For 10 indium-doped crystals, distance to the site's neighbours and maximum gap near the Fermi level were calculated with GFN1-xTB using tblite. The results are tabulated below.

| crystal | crystal structure | defect | mean distance to neighbours (Å) | max. gap near the Fermi level (eV) |
|---|---|---|---|---|
| BN | zinc blende | In-doped, cell of 54 atoms | 1.907 | 8.0 |
| SiGe3C4 | P-43m | In-doped, cell of 32 atoms | 2.212 | 2.8 |
| SiC | P6_3mc | In-doped, +1% biaxial strain in the (0001) plane, cell of 32 atoms | 2.188 | 2.0 |
| Si4SnC5 | R3m | In-doped, cell of 40 atoms | 2.171 | 1.8 |
| BP | zinc blende | In-doped, cell of 54 atoms | 2.383 | 1.6 |
| Si3SnC4 | P3m1 | In-doped, cell of 32 atoms | 2.172 | 1.6 |
| WS2 | – | In-doped, sheet, cell of 36 atoms | 2.593 | 1.0 |
| BAs | zinc blende | In-doped, cell of 54 atoms | 2.401 | 1.0 |
| GeSiC2 | R3m | In-doped, cell of 28 atoms | 2.246 | 0.8 |
| SiGe | P-6m2 | In-doped, cell of 36 atoms | 2.697 | 0.3 |

In most cases, the maximum gap near the Fermi level decreases as the distance to the site's neighbours increases. In-doped SiGe3C4 departs from this. Its distance to the site's neighbours is larger than that of In-doped Si4SnC5 (2.212 Å against 2.171 Å), yet its maximum gap near the Fermi level is larger (2.8 eV against 1.8 eV). Of the crystals listed, 5 contain carbon. Their mean distance to the site's neighbours is 2.198 Å, compared with 2.396 Å for the others. In-doped SiGe has the largest distance to the site's neighbours in the table, 2.697 Å. The smallest distance to the site's neighbours, 1.907 Å, belongs to In-doped BN.